For 6 crystals of space group P-6m2, the densities of states at the Fermi level were calculated with r2SCAN. The calculations were run in the unnamed code, and the results are collected in the table below. Before these calculations, all structures were relaxed with PBE+D3(BJ). The mean atomic mass is not a calculated result. It follows directly from the chemical formula.

| crystal | DOS at the Fermi level (states/eV per atom) | mean atomic mass (u) |
|---|---|---|
| ReMoSe2S2 | 0.35 | 84.04 |
| TaMoSe2S2 | 0.43 | 83.16 |
| MoSnSe2S2 | 0.29 | 72.79 |
| TiMoSe2S2 | 0.09 | 60.98 |
| ZnSnN2 | 0.27 | 53.03 |
| ZnSiN2 | 0.25 | 30.37 |

The density of states at the Fermi level and the mean atomic mass tend to increase together. The tendency does not hold for TaMoSe2S2 and ReMoSe2S2: TaMoSe2S2 has the higher density of states at the Fermi level, 0.43 states/eV per atom against 0.35 states/eV per atom, but a lower mean atomic mass, 83.16 u against 84.04 u. The density of states at the Fermi level ranges from 0.09 states/eV per atom for TiMoSe2S2 to 0.43 states/eV per atom for TaMoSe2S2.